### Calculated Poisson's ratio, bulk modulus, Debye temperature and longitudinal speed of sound for crystals of space group R3

For 11 crystals of space group R3, the Poisson's ratio, bulk modulus, Debye temperature and longitudinal speed of sound below were calculated with MACE-MPA-0+D3(BJ) in MACE 0.3.16.

```
crystal,Poisson's ratio,bulk modulus (GPa),elastic Debye temperature (K),longitudinal speed of sound (km/s)
Li2TaNbO6,0.24,119.10,535.54,6.08
Ca2TiSnO6,0.31,135.12,513.95,6.93
Li2TiTeO6,0.22,138.24,684.53,7.49
MgZnSn2O6,0.32,158.78,478.20,6.33
YSc2InO6,0.31,159.87,528.24,7.07
YAlGa2O6,0.30,171.15,567.88,6.99
AlIn3O6,0.30,174.44,503.85,6.48
Sc3Al2Ga2InO12,0.29,176.26,634.85,7.62
Sc4Al2GaInO12,0.29,180.93,653.25,7.95
YAl2GaO6,0.30,184.09,634.28,7.68
LuAl3O6,0.28,198.58,647.11,7.44
```

Where the bulk modulus is higher, the longitudinal speed of sound is mostly higher as well. AlIn3O6 runs against this: its bulk modulus is higher than that of Li2TiTeO6 (174.44 GPa against 138.24 GPa), but its longitudinal speed of sound is lower (6.48 km/s against 7.49 km/s). The tendency also fails for MgZnSn2O6 and Ca2TiSnO6. Although the bulk modulus of MgZnSn2O6 is higher (158.78 GPa against 135.12 GPa), its longitudinal speed of sound is lower (6.33 km/s against 6.93 km/s for Ca2TiSnO6). The bulk modulus averages 180.91 GPa over the 6 crystals that contain aluminium and 142.22 GPa over all others.